Calculated values of formation energy and mean nearest-neighbour distance are given for 18 crystals that contain selenium. The calculations used PET-MAD-S 1.6+D3(BJ) in UPET 0.3.1. The mean atomic mass column follows directly from each formula and was not calculated.

```
crystal         structure  formation energy (eV/atom)  mean nearest-neighbour distance (Å)  mean atomic mass (u)
Sb2Te2Se              R3m                     -0.1822                               2.9443                 115.5
Ca3Se2S              P3m1                     -2.3516                               2.9025                  51.7
InBi3Se3S3            R3m                     -0.5315                               2.7777                 107.5
In4Te2SeS            P3m1                     -0.5591                               2.7100                 103.2
CdHg4TeSe4           Imm2                     -0.3146                               2.6819                 135.8
AlGa2In9Te3Se9       P31m                     -0.5928                               2.6292                  95.6
Sn5Se3S7             P3m1                     -0.5399                               2.6045                  70.3
MgHg4Se4S            Imm2                     -0.5097                               2.6040                 117.5
In2CdSe4             Aem2                     -0.7146                               2.5829                  94.0
Mo2TeSe3             Imm2                     -0.6284                               2.5553                  92.7
AlIn3Se4               Cm                     -0.6933                               2.5546                  85.9
ZnSnSe2               R3m                     -0.5069                               2.5415                  85.5
Ga3In5Se6S2          P3m1                     -0.6853                               2.5398                  82.6
Al4Te2SeS            P3m1                     -0.6290                               2.5159                  59.3
Ga2In2SeS3           P3m1                     -0.7369                               2.4640                  68.0
WSeS                   Cm                     -0.8161                               2.4452                  98.3
ZnSe             wurtzite                     -0.8519                               2.4399                  72.2
Zn3SeS2                R3                     -0.9790                               2.3415                  56.5
```

Where the mean atomic mass is higher, the formation energy is mostly higher too. WSeS and Sn5Se3S7 run against this: WSeS has the higher mean atomic mass (98.3 u against 70.3 u), yet its formation energy is lower, -0.8161 eV/atom against -0.5399 eV/atom. Of all the entries, Sb2Te2Se has the highest formation energy, at -0.1822 eV/atom. The lowest formation energy, -2.3516 eV/atom, is found for Ca3Se2S.